Computed minimum direct gaps in crystals of space group P4/mmm

For 10 crystals of space group P4/mmm I calculated the minimum direct gaps with LDA, using SIESTA 5.4.2, and the following table sets out the results. The crystal structures had been relaxed beforehand with a different method, PBEsol. Unlike the other values, the mean atomic mass follows from the chemical formula and not from the calculations.

| crystal | minimum direct gap (eV) | mean atomic mass (u) |
|---|---|---|
| Ba3ZrSn2O9 | 1.531 | 59 |
| SrTi2SnO6 | 1.641 | 40 |
| Sr2NbInO6 | 1.710 | 48 |
| Ba2HfPbO6 | 0.565 | 76 |
| HfTiPb2O6 | 1.610 | 74 |
| BaCaHf2O6 | 3.770 | 63 |
| SrCaHf2O6 | 3.634 | 58 |
| Ba2HfTiO6 | 1.943 | 60 |
| K2NbSbO6 | 1.076 | 39 |
| Sr2NbAlO6 | 1.033 | 39 |

Knowing the mean atomic mass of a crystal in this table tells us little about its minimum direct gap. The mean minimum direct gap is 2.304 eV for the 5 crystals that contain hafnium and 1.398 eV for all others. For Ba3ZrSn2O9 and SrCaHf2O6 the mean atomic mass is nearly the same, 59 u and 58 u, whereas the minimum direct gap is clearly different, 1.531 eV and 3.634 eV.